Table of mean nearest-neighbour distance and surface energy for films that contain aluminium

The following table covers 18 films that contain aluminium. Their mean nearest-neighbour distance and surface energy are not measured values but results of PET-MAD-S 1.6 calculations that I carried out with UPET 0.3.1.

| crystal | crystal structure | film | mean nearest-neighbour distance (Å) | surface energy (J/m²) |
|---|---|---|---|---|
| Li2AlCuAs2(11-20) | R3m | 6.2 Å | 2.4702 | 0.63 |
| AlGaPN(11-20) | P3m1 | 5.3 Å | 1.9655 | 0.72 |
| MgAl4(10-11) | R-3m | 10.1 Å | 2.7428 | 0.94 |
| AlInSbN(11-20) | R3m | 7.9 Å | 2.1050 | 0.32 |
| Al4P2S3(11-20) | P-6m2 | 11.3 Å | 2.2662 | 0.66 |
| Al5Sb2P3(11-20) | R3m | 6.1 Å | 2.4031 | 0.74 |
| Al2In(10-10) | CdI2 type | 10.6 Å | 2.8009 | 0.49 |
| LaAlTe3(100) | I-4m2 | 6.6 Å | 2.7390 | 0.62 |
| ScAlN2(11-20) | R-3m | 4.6 Å | 2.0073 | 3.28 |
| Hf6Al2CN(110) | C2/m | 6.3 Å | 2.2814 | 2.33 |
| Zn2Al3(010) | Immm | 14.2 Å | 2.7523 | 1.07 |
| Zr3Al(111) | Cu3Au type | 10.0 Å | 2.9831 | 1.76 |
| MgAlGaO4(11-20) | R3m | 6.3 Å | 1.8487 | 0.98 |
| AlGa4InAs2P4(010) | Cm | 5.9 Å | 2.3785 | 0.88 |
| MgAl2InSi2(100) | Pmn2_1 | 7.9 Å | 2.6447 | 0.73 |
| AlIr(110) | CsCl type | 8.5 Å | 2.5505 | 2.25 |
| Al5Co2(001) | C2/m | 5.9 Å | 2.4152 | 1.73 |
| TaAlO4(010) | Pbcn | 16.9 Å | 1.8503 | 1.47 |

The surface energy ranges from 0.32 J/m² for AlInSbN(11-20) to 3.28 J/m² for ScAlN2(11-20). No clear trend links the surface energies in the table to the mean nearest-neighbour distances. The surface energy does not separate AlGaPN(11-20) and MgAl2InSi2(100) (0.72 J/m² against 0.73 J/m²), but the mean nearest-neighbour distance does, at 1.9655 Å and 2.6447 Å.